**Calculated mean nearest-neighbour distances, crystals that contain gallium**

Calculations with PBEsol in VASP 6.6.1 gave the mean nearest-neighbour distances of 11 crystals that contain gallium, which are listed in the table. The mean atomic mass in the table was not a result of the calculations but followed from the formula.

<table>
<tr><th>crystal</th><th>structure</th><th>mean atomic mass (u)</th><th>mean nearest-neighbour distance (Å)</th></tr>
<tr><td>La2AlGaS6</td><td>P4/mmm</td><td>57</td><td>2.508</td></tr>
<tr><td>MgGaIn2</td><td>F222</td><td>81</td><td>3.104</td></tr>
<tr><td>Al3Ga2In3PN7</td><td>Cm</td><td>43</td><td>1.977</td></tr>
<tr><td>AlGaPt10P2</td><td>Pmmm</td><td>151</td><td>2.516</td></tr>
<tr><td>AlGa2In2As2P3</td><td>Cm</td><td>64</td><td>2.419</td></tr>
<tr><td>V4GaO8</td><td>F-43m</td><td>31</td><td>1.884</td></tr>
<tr><td>Sc3Ta3AlGaN2</td><td>Amm2</td><td>80</td><td>2.289</td></tr>
<tr><td>Al2Ga2AsP3</td><td>Cm</td><td>45</td><td>2.370</td></tr>
<tr><td>AlGa10SbP12</td><td>P1</td><td>51</td><td>2.353</td></tr>
<tr><td>Ga2In4As5P</td><td>P3m1</td><td>84</td><td>2.526</td></tr>
<tr><td>Ga3InAs4</td><td>Cm</td><td>78</td><td>2.473</td></tr>
</table>

Where the mean nearest-neighbour distance was larger, the mean atomic mass was mostly higher too. Not every pair followed it. La2AlGaS6 had a larger mean nearest-neighbour distance than Sc3Ta3AlGaN2 (2.508 Å against 2.289 Å), but a mean atomic mass of 57 u, which was lower than the 80 u of Sc3Ta3AlGaN2. At the two ends of the range of mean nearest-neighbour distance stood MgGaIn2 with 3.104 Å and V4GaO8 with 1.884 Å. AlGaPt10P2 and Ga3InAs4 had nearly the same mean nearest-neighbour distance (2.516 Å and 2.473 Å) but clearly different mean atomic masses (151 u and 78 u).